The values of maximum gap near the Fermi level and maximum atomic spin moment in this table are calculated, not measured. They come from HSE06 runs in VASP for 18 point defects in crystals that contain nitrogen. All calculations start from structures that had been relaxed with r2SCAN.

```
crystal     crystal structure                                      defect  max. gap near the Fermi level (eV)  max. spin moment of an atom (μB)
InAlN2                   P3m1            N interstitial, cell of 37 atoms                               1.247                             0.415
AlN                  wurtzite                  Ge-doped, cell of 48 atoms                               2.407                             0.327
AlGaIn2N4                 I-4                                    12.5% Cd                               1.276                             0.182
Si5SnN8                    Pm                  In-doped, cell of 28 atoms                               2.869                             0.494
Al2Ga3N5                I-4m2                                      10% Zn                               3.290                             0.122
Sc2InN3                  C2/m                                     8.33% C                               0.699                             0.300
Si2GeN4                  Imma                   C-doped, cell of 28 atoms                               1.006                             0.319
AlIn2N3                  P3m1                  Hg-doped, cell of 24 atoms                               0.447                             0.444
GaN               zinc blende                  Pt-doped, cell of 54 atoms                               1.567                             1.434
Si3Ge3N8                   Cc  Ge vacancy (site 1 of 3), cell of 27 atoms                               2.768                             0.698
Ge2SiN4                P2_1/m                  In-doped, cell of 28 atoms                               3.201                             0.322
MgCN2                P6_3/mmc                                     12.5% B                               4.239                             0.265
SiGe2Sn3N8               Imm2            N interstitial, cell of 29 atoms                               0.945                             0.446
MgSiN2                 Pna2_1                   B-doped, cell of 32 atoms                               4.407                             0.376
ZnN6                       C2           Cl interstitial, cell of 29 atoms                               3.574                             0.252
Si2Ge3SnN8                 Pm            N interstitial, cell of 29 atoms                               2.515                             0.401
ScAlN2                   P3m1                   C-doped, cell of 36 atoms                               2.203                             0.399
GaAlN2                   P3m1                                    4.17% Si                               1.269                             0.197
```

The largest maximum atomic spin moment here is 1.434 μB, for Pt-doped GaN. The smallest is 0.122 μB, for Al2Ga3N5 with 10% Zn. In this set, the maximum gap near the Fermi level does not follow the maximum atomic spin moment in any clear way. C-doped Si2GeN4 and In-doped Ge2SiN4 match closely in maximum atomic spin moment (0.319 μB, 0.322 μB). Their maximum gap near the Fermi level values of 1.006 eV and 3.201 eV do not.